## Computed effective electron mass, band gap and effective hole mass for crystals of three elements

The table lists the effective electron mass, band gap and effective hole mass of 12 crystals of three elements, calculated with GLLB-SC in GPAW 26.7.0. The geometries come from a prior relaxation with PBE.

| crystal | electron mass (mₑ) | band gap (eV) | hole mass (mₑ) |
|---|---|---|---|
| BaSr3F8 (Pm-3m) | 0.567 | 12.04 | 1.38 |
| ZrGe3O8 (C222) | 0.425 | 4.32 | 2.69 |
| Ca3Se2S (P3m1) | 0.576 | 4.13 | 0.78 |
| Si3Ge3N8 (Imm2) | 0.388 | 3.81 | 0.67 |
| AlGa2N3 (P3m1) | 0.216 | 3.59 | 0.51 |
| Hf2SnN4 (Imma) | 0.323 | 2.97 | 0.70 |
| GaAlP2 (R3m) | 0.337 | 2.68 | 0.30 |
| Cd4SeS3 (P-43m) | 0.145 | 1.94 | 0.34 |
| BiSbSe3 (Cc) | 0.298 | 1.49 | 0.73 |
| ZnCd5Se6 (R3) | 0.097 | 1.43 | 0.28 |
| Ge2TeS (Pm) | 0.251 | 0.65 | 0.49 |
| Ti3PtS8 (R-3m) | 0.414 | 0.59 | 0.39 |

A larger effective hole mass mostly goes with a larger band gap, though not in every case. Compared with AlGa2N3, BiSbSe3 has a larger effective hole mass (0.73 mₑ versus 0.51 mₑ) and yet a smaller band gap (1.49 eV versus 3.59 eV). A further departure occurs for Ge2TeS and GaAlP2: although Ge2TeS has a larger effective hole mass (0.49 mₑ versus 0.30 mₑ), its band gap (0.65 eV) is smaller than that of GaAlP2 (2.68 eV). The effective hole mass is largest for ZrGe3O8, at 2.69 mₑ, and smallest for ZnCd5Se6, at 0.28 mₑ. Averaged over the 3 crystals that contain germanium, the effective hole mass is 1.28 mₑ, against 0.60 mₑ for the rest.